## Table of effective electron mass, mean nearest-neighbour distance and formation energy, crystals that contain silicon

Below, 9 crystals that contain silicon with their effective electron mass, mean nearest-neighbour distance and formation energy, each value calculated at the r2SCAN level in VASP.

| crystal | electron mass (mₑ) | mean nearest-neighbour distance (Å) | formation energy (eV/atom) |
|---|---|---|---|
| HfTi2SiO8 (C2/m) | 1.158 | 1.86 | -3.317 |
| MgSiO3 (Cm) | 0.451 | 1.73 | -2.752 |
| HfSiGe2O8 (Cmmm) | 0.357 | 1.86 | -2.538 |
| SiGeO4 (Cmmm) | 0.365 | 1.80 | -2.360 |
| ZnSiO3 (R-3c) | 0.340 | 1.69 | -2.154 |
| YZn2InSi2N6 (P1) | 0.283 | 1.85 | -0.966 |
| Zn4Si3GeN8 (P-4) | 0.297 | 1.83 | -0.837 |
| Nb2Co2SiGe (P-4m2) | 0.254 | 2.43 | -0.587 |
| Mg2SiPbP4 (I-4) | 0.359 | 2.37 | -0.368 |

Formation energy ranges from -3.317 eV/atom for HfTi2SiO8 to -0.368 eV/atom for Mg2SiPbP4. Sorting by effective electron mass roughly reverses the order by formation energy, with a larger effective electron mass usually meaning a lower formation energy. Compare Mg2SiPbP4 with YZn2InSi2N6: effective electron mass 0.359 mₑ against 0.283 mₑ, so Mg2SiPbP4 has the larger effective electron mass. Its formation energy, -0.368 eV/atom, is still higher than the -0.966 eV/atom of YZn2InSi2N6. With effective electron mass at 0.365 mₑ and 0.359 mₑ, SiGeO4 and Mg2SiPbP4 are almost equal there, yet their formation energy differs: -2.360 eV/atom against -0.368 eV/atom.

Not all of these crystals are necessarily makeable. The calculations don't address that, and some exist only on paper.